I ran PET-OMat-S calculations in UPET for 18 crystals of space group I4_1/a that contain oxygen, and the table collects the resulting density and mean nearest-neighbour distance. Keep in mind that the average atomic mass is simply worked out from the formula and involves no calculation of the crystal.

| crystal | density (g/cm³) | mean nearest-neighbour distance (Å) | mean atomic mass (u) |
|---|---|---|---|
| WBiO4 | 9.1 | 1.9940 | 76.1 |
| WAsO4 | 8.1 | 2.0638 | 53.8 |
| WSbO4 | 7.8 | 1.9914 | 61.6 |
| BiSbO4 | 7.8 | 2.0139 | 65.8 |
| AgO | 7.4 | 2.0717 | 61.9 |
| GdNbO4 | 6.6 | 1.9828 | 52.4 |
| MoPbO4 | 6.5 | 1.9310 | 61.2 |
| GeSnO4 | 6.5 | 1.8532 | 42.6 |
| CdNi2O4 | 6.1 | 1.9712 | 42.0 |
| BaWO4 | 6.0 | 1.9847 | 64.2 |
| SnSiO4 | 5.8 | 1.7420 | 35.1 |
| ZrTiO4 | 5.1 | 1.9088 | 33.8 |
| YCrO4 | 4.7 | 1.8351 | 34.1 |
| SrMn2O4 | 4.7 | 2.0005 | 37.4 |
| SrMoO4 | 4.5 | 1.9229 | 41.3 |
| CaNi2O4 | 4.5 | 1.9386 | 31.6 |
| CaSeO4 | 3.9 | 1.8084 | 30.5 |
| KMoO4 | 3.2 | 1.9605 | 33.2 |

The density is highest for WBiO4, with 9.1 g/cm³, and lowest for KMoO4, with 3.2 g/cm³. On the whole, the mean atomic mass rises along with the density: where the density is higher, the mean atomic mass is usually higher too. An example that does not fit is WAsO4 against BaWO4: 8.1 g/cm³ against 6.0 g/cm³ in density, but 53.8 u against 64.2 u in mean atomic mass, so the mean atomic mass of WAsO4 is lower. Heavier atoms do not make BaWO4 denser here, because they take up more room than those of WAsO4: 17.7 Å³ per atom against 11.0 Å³. Density is mean atomic mass over volume per atom, and in this case the larger volume wins out. Going down the group in the series WAsO4 8.1 g/cm³, WSbO4 7.8 g/cm³, WBiO4 9.1 g/cm³, the density does not change in one direction throughout.